# Crystals of space group R3: volume per atom, band gap and formation energy

Listed are 12 crystals of space group R3. For each, volume per atom, band gap and formation energy were calculated with PBEsol, using VASP.

```
crystal,volume per atom (Å³),band gap (eV),formation energy (eV/atom)
InAg4Bi,20.1,0.0,0.01
Na4IBr3O12,15.1,4.1,-0.79
Pt3RuSi3Ge,14.2,0.0,-0.48
NiPd3Si4,13.3,0.0,-0.44
AlBiO3,12.2,2.4,-2.02
Si3Sn3N8,12.1,1.5,-0.36
Ga2InBiO6,11.6,1.6,-1.67
Ru2BiAsO6,11.5,0.0,-0.94
FeNi3Si4,10.9,0.0,-0.60
HfTiFeNiO6,10.6,0.0,-2.30
TiCo2PbO6,10.6,0.0,-1.57
Ti3VO6,10.1,0.0,-2.89
```

Volume per atom and formation energy tend to rise together across the table. Na4IBr3O12 and Si3Sn3N8 do not follow this tendency. The volume per atom of Na4IBr3O12 is larger (15.1 Å³ vs. 12.1 Å³), yet its formation energy is lower than that of Si3Sn3N8 (-0.79 eV/atom vs. -0.36 eV/atom).